## Calculated lattice parameter a, elastic constant C44 and Young's modulus for crystals of the Cu3Au type

Lattice parameter a, elastic constant C44 and Young's modulus of 8 crystals of the Cu3Au type, from PW91 calculations in GPAW.

```
crystal,a (Å),C44 (GPa),Young's modulus (GPa)
YPb3,4.883,18.1,26.29
LiAl3,4.036,36.8,97.80
Al3Rh,3.882,36.9,112.42
LuAl3,4.193,61.9,145.82
ScAl3,4.108,66.2,157.24
YPt3,4.123,87.2,186.52
NiMo3,3.870,133.6,212.77
PtMo3,3.966,169.0,300.41
```

The order by Young's modulus matches the order by elastic constant C44 exactly. Young's modulus ranges from 26.29 GPa for YPb3 to 300.41 GPa for PtMo3.